## Crystals that contain sulfur: calculated volume per atom and density

We calculated the volume per atom and density of 13 crystals that contain sulfur with LDA, using SIESTA 5.4.2, and the results are collected in the table. The column for mean atomic mass is determined by the formula alone, not by the calculations.

| crystal | structure | mean atomic mass (u) | volume per atom (Å³) | density (g/cm³) |
|---|---|---|---|---|
| WPbTe2S2 | P3m1 | 118.39 | 22.77 | 8.6 |
| TiSnSe3S | Pm | 72.59 | 22.31 | 5.4 |
| ZrPtSe2S2 | P2/m | 84.73 | 20.81 | 6.8 |
| Zr3S | P6_322 | 76.43 | 20.68 | 6.1 |
| SiS2 | I-42d | 30.74 | 20.12 | 2.5 |
| Pt3Se5S | P3m1 | 112.46 | 19.00 | 9.8 |
| TiMoSeS3 | P3m1 | 53.16 | 17.77 | 5.0 |
| TiMoS4 | P-6m2 | 45.34 | 17.15 | 4.4 |
| Cu3SeS2 | P-6m2 | 55.62 | 17.07 | 5.4 |
| W3MoS8 | Imm2 | 75.33 | 16.96 | 7.4 |
| Li2SeS | P6_3mc | 31.23 | 16.86 | 3.1 |
| Li2Be2SiS | P4mm | 15.34 | 13.03 | 2.0 |
| BaSnSO6 | F-43m | 42.68 | 12.20 | 5.8 |

The volume per atom and the mean atomic mass tend to move together. A larger volume per atom usually comes with a higher mean atomic mass, but not in every case. One exception is SiS2 compared with W3MoS8. Although the volume per atom of SiS2 is larger, at 20.12 Å³ against 16.96 Å³, its mean atomic mass of 30.74 u is lower than the 75.33 u of W3MoS8. No crystal in the table exceeds WPbTe2S2 in volume per atom, which reaches 22.77 Å³ there, and none falls below BaSnSO6, at 12.20 Å³.